For 15 point defects in crystals that contain lithium, the defect formation energy, maximum shift of a host atom and outward shift of the neighbours given here were obtained from calculations with PET-OMat-S, performed in UPET 0.3.1.

```
crystal,crystal structure,defect,defect formation energy (eV),max. shift of a host atom (Å),mean outward shift of neighbours (Å)
LiPd2Ge,Heusler,"Ge vacancy, cell of 31 atoms",1.91,0.049,0.04
Li2BrCl,R-3m,"Br-on-Cl antisite, cell of 28 atoms",0.62,0.080,0.08
Li2AuGe,F-43m,"Au-on-Li antisite (next to 4 Ge and 4 Li), cell of 32 atoms",0.83,0.087,-0.01
LiBr,wurtzite,"Li vacancy, cell of 35 atoms",3.35,0.114,-0.03
LiGa2CuS4,I-42m,"Ga vacancy, cell of 31 atoms",4.22,0.125,-0.10
Li4RhH4,I4/m,"H vacancy, cell of 35 atoms",0.84,0.145,0.07
LiAg3O2,Ibam,"Ag vacancy (8-fold site), cell of 23 atoms",0.46,0.152,0.10
CaLi2ZrAs4,P4mm,"As-on-Li antisite, cell of 32 atoms",1.41,0.170,0.06
Li3Zn2SbO6,C2/m,"Li-on-Zn antisite, cell of 36 atoms",-0.52,0.248,0.02
Li16Nb2N8O,R-3,"N vacancy (site 1 of 2), cell of 26 atoms",3.78,0.259,0.08
Li2Si,R-3m,"Li vacancy (11-fold site), cell of 23 atoms",0.77,0.300,-0.07
LiTaO3,R3c,"Li-on-Ta antisite, cell of 40 atoms",12.39,0.335,0.09
Li2ZnCdP2,R3m,"P vacancy (next to 3 Cd, 4 Li and 1 Zn), cell of 23 atoms",1.96,0.357,0.00
LiAlSn2O6,R3,"Li-on-Sn antisite (site 1 of 2), cell of 40 atoms",4.58,0.384,0.10
LiTa2AgO6,R3,"Ta-on-Ag antisite, cell of 40 atoms",-0.32,0.399,-0.37
```

The values given here reveal no systematic dependence of the defect formation energy on the maximum shift of a host atom. Among the crystals in the table, 6 contain oxygen. Their mean maximum shift of a host atom is 0.296 Å, compared with 0.159 Å for the remainder. The largest maximum shift of a host atom in the table belongs to the Ta-on-Ag antisite in LiTa2AgO6, with 0.399 Å. The smallest maximum shift of a host atom is that of the Ge vacancy in LiPd2Ge, with 0.049 Å. Energies are given for neutral defects, with the pure elements serving as the reference for atoms added or removed.